Using r2SCAN+D3(BJ)-ATM within the unnamed code, we calculated the maximum shift of a host atom and defect formation energy of 13 point defects in crystals that contain hafnium. The results are collected in the table.

| crystal | crystal structure | defect | max. shift of a host atom (Å) | defect formation energy (eV) |
|---|---|---|---|---|
| Th3HfPd12 | P-3m1 | H interstitial, cell of 33 atoms | 0.075 | 0.630 |
| HfTiIr2Si4 | Pm | Hf vacancy, cell of 31 atoms | 0.315 | 1.284 |
| Hf2SeS3 | P3m1 | S interstitial, cell of 25 atoms | 1.042 | 1.310 |
| HfPtSi | half-Heusler | Pt vacancy, cell of 23 atoms | 0.276 | 3.290 |
| ZrHfTe2Se2 | P2/m | Kr interstitial, cell of 25 atoms | 1.557 | 3.667 |
| Zr2HfTiSi4 | Pm | Si interstitial, cell of 33 atoms | 0.427 | 4.075 |
| Hf5Se9S | P3m1 | Se vacancy (site 5 of 9), cell of 44 atoms | 0.350 | 4.112 |
| Hf3GaC | Cmcm | Hf interstitial, cell of 31 atoms | 0.804 | 5.842 |
| Zr2HfTiSi4O16 | C2 | O vacancy (site 3 of 8), cell of 23 atoms | 0.213 | 6.127 |
| HfSi | Pnma | Si interstitial, cell of 33 atoms | 0.314 | 6.499 |
| ThHf2O6 | P-31m | O vacancy, cell of 26 atoms | 0.074 | 7.235 |
| Zr2HfTiO8 | I-4 | Hf vacancy, cell of 47 atoms | 0.241 | 17.413 |
| ZrHf2TiO8 | P-42m | Hf vacancy, cell of 47 atoms | 0.349 | 17.820 |

Within this table, no clear relation between the maximum shift of a host atom and the defect formation energy is apparent. The highest defect formation energy in the table, 17.820 eV, belongs to the Hf vacancy in ZrHf2TiO8, and the lowest, 0.630 eV, to the H interstitial in Th3HfPd12. Averaged over the 4 crystals that contain oxygen, the defect formation energy is 12.149 eV. The other crystals average 3.412 eV. The maximum shift of a host atom of the Se vacancy in Hf5Se9S (0.350 Å) is close to that of the Hf vacancy in ZrHf2TiO8 (0.349 Å), whereas their defect formation energy values, 4.112 eV and 17.820 eV, are distinctly different.

Defect energies are reported for neutral defects, with atoms exchanged against the pure elements.